### Results for films that contain gallium: surface energy and band gap

Here are 8 films that contain gallium. For each one we give the surface energy and band gap, calculated with PBEsol in VASP 6.6.1.

| crystal | crystal structure | film | surface energy (J/m²) | band gap (eV) |
|---|---|---|---|---|
| GaInAs2(11-20) | P3m1 | 4.1 Å | 0.44 | 1.680 |
| GaInS2(100) | Pmn2_1 | 7.6 Å | 0.46 | 1.044 |
| GaIn2AsP2(010) | Imm2 | 8.2 Å | 0.68 | 0.961 |
| Ga4C3(11-20) | R-3m | 6.7 Å | 1.40 | 0.795 |
| Sr3GaN3(0001) | P6_3/m | 8.1 Å | 0.57 | 0.693 |
| GaBi(110) | zinc blende | 17.9 Å | 0.42 | 0.000 |
| AlGa3Sb4(010) | Cm | 6.5 Å | 0.60 | 0.000 |
| V4GaS8(001) | F-43m | 9.6 Å | 0.39 | 0.000 |

The surface energy spans a range from 0.39 J/m² for V4GaS8(001) to 1.40 J/m² for Ga4C3(11-20). Knowing the band gap of a crystal in this table does not tell you much about its surface energy.